### Table of maximum zone-centre phonon frequency without LO shift, longitudinal speed of sound, transverse speed of sound and Poisson's ratio for crystals that contain oxygen

Listed in this table are 8 crystals that contain oxygen, together with their maximum zone-centre phonon frequency without LO shift, longitudinal speed of sound, transverse speed of sound and Poisson's ratio. All values were calculated with MACE-MPA-0 using MACE.

| crystal | max. phonon at Γ, no LO shift (cm⁻¹) | longitudinal speed of sound (km/s) | transverse speed of sound (km/s) | Poisson's ratio |
|---|---|---|---|---|
| TiNbO4 (Pmn2_1) | 585.1 | 7.737 | 3.9 | 0.33 |
| Zr3GeO8 (P2/m) | 732.2 | 7.568 | 4.0 | 0.31 |
| LaTiAl2O6 (P-3m1) | 660.5 | 6.890 | 3.4 | 0.34 |
| BaSrRu2O6 (Fm-3m) | 609.4 | 6.075 | 3.0 | 0.34 |
| HfSi2O6 (C2/c) | 1045.3 | 5.961 | 3.4 | 0.26 |
| LuYTaNbO8 (P2) | 772.5 | 5.228 | 2.8 | 0.30 |
| Lu4NbAlO10 (Cc) | 842.8 | 4.538 | 2.5 | 0.29 |
| GaAg2BiO4 (P-3m1) | 564.5 | 4.113 | 1.7 | 0.39 |

- The highest maximum zone-centre phonon frequency without LO shift in the table belongs to HfSi2O6 (1045.3 cm⁻¹). The lowest is that of GaAg2BiO4 (564.5 cm⁻¹).
- In general, a higher Poisson's ratio is accompanied by a lower maximum zone-centre phonon frequency without LO shift, though the relation is not strict.
- Compare LaTiAl2O6 and TiNbO4: the Poisson's ratio is higher for LaTiAl2O6 (0.34 against 0.33), whereas the maximum zone-centre phonon frequency without LO shift of LaTiAl2O6 is higher (660.5 cm⁻¹ against 585.1 cm⁻¹). This does not follow the tendency.